We calculated the band gaps of 9 crystals of three elements with r2SCAN0+D4, using the unnamed code, and collected the results in the table. The crystal structures were relaxed beforehand with another method, PBE. Mean atomic masses were taken from the formulas, not from the calculations.

| crystal | band gap (eV) | mean atomic mass (u) |
|---|---|---|
| Mg3SeS2 (P3m1) | 4.64 | 36.0 |
| Zn3SeS2 (P3m1) | 3.44 | 56.5 |
| Al5As2P3 (R3m) | 2.92 | 37.8 |
| Cd3SeS2 (P3m1) | 2.45 | 80.1 |
| ZnCd3O4 (C2/m) | 2.09 | 58.3 |
| In2AsP (P-4m2) | 1.47 | 83.9 |
| In2SbP (P-4m2) | 0.98 | 95.6 |
| Hg3SeS2 (P3m1) | 0.65 | 124.1 |
| In2PN (P-4m2) | 0.00 | 68.7 |

Mg3SeS2 has the largest band gap, 4.64 eV, and In2PN the smallest, 0.00 eV. In most cases a crystal with a higher mean atomic mass than another has a smaller band gap. In2PN and In2AsP break the rule: In2AsP has a higher mean atomic mass (83.9 u against 68.7 u) and still a larger band gap (1.47 eV against 0.00 eV).